I calculated transverse speed of sound and elastic constant C12 for 7 crystals of two elements with SG4, using VASP. The results are collected in the table below. I derived the mean atomic mass from each formula. It is not a calculated result.

| crystal | structure | transverse speed of sound (km/s) | mean atomic mass (u) | C12 (GPa) |
|---|---|---|---|---|
| Be2C | antifluorite | 9.78 | 10 | 21 |
| Mg2C | antifluorite | 5.75 | 20 | 1 |
| TeO3 | R-3c | 4.03 | 44 | −20 |
| InAs | zinc blende | 2.14 | 95 | 45 |
| InSb | zinc blende | 1.88 | 118 | 34 |
| HgS | zinc blende | 1.43 | 116 | 54 |
| HgSe | zinc blende | 1.33 | 140 | 46 |

I find the highest elastic constant C12 for HgS (54 GPa) and the lowest for TeO3 (−20 GPa). As a rule, the transverse speed of sound is lower where the elastic constant C12 is higher, though not in every case. An exception is Be2C: its elastic constant C12 (21 GPa) is higher than that of TeO3 (−20 GPa), yet its transverse speed of sound (9.78 km/s) is higher than that of TeO3 (4.03 km/s).